Maximum gap near the Fermi level and maximum atomic spin moment of point defects in crystals that contain bromine

The table below lists the maximum gap near the Fermi level and maximum atomic spin moment of 6 point defects in crystals that contain bromine, all calculated with r2SCAN+D3(BJ) in the unnamed code.

| crystal | crystal structure | defect | max. gap near the Fermi level (eV) | max. spin moment of an atom (μB) |
|---|---|---|---|---|
| Te6Br2O11 | Cmcm | Al-doped, cell of 38 atoms | 2.950 | 0.110 |
| ThBaBr6 | Pmma | Sc-doped, cell of 32 atoms | 2.434 | 0.137 |
| BeBr2 | Ibam | Br vacancy, cell of 29 atoms | 2.240 | 0.143 |
| Al2PBrCl2 | P2/m | Zr-doped, cell of 24 atoms | 1.113 | 0.433 |
| Mo2SBr2 | Cmcm | Te-doped, cell of 30 atoms | 0.830 | 0.365 |
| TiPBr | P3m1 | Ge-doped, cell of 27 atoms | 0.714 | 0.166 |

The maximum atomic spin moment ranges from 0.110 μB for Al-doped Te6Br2O11 to 0.433 μB for Zr-doped Al2PBrCl2. There is a general tendency in the table for the maximum gap near the Fermi level to be smaller when the maximum atomic spin moment is larger. Zr-doped Al2PBrCl2 and Ge-doped TiPBr go against this trend. Zr-doped Al2PBrCl2 has the larger maximum atomic spin moment of the two (0.433 μB against 0.166 μB), yet its maximum gap near the Fermi level, 1.113 eV, is larger than that of Ge-doped TiPBr, 0.714 eV.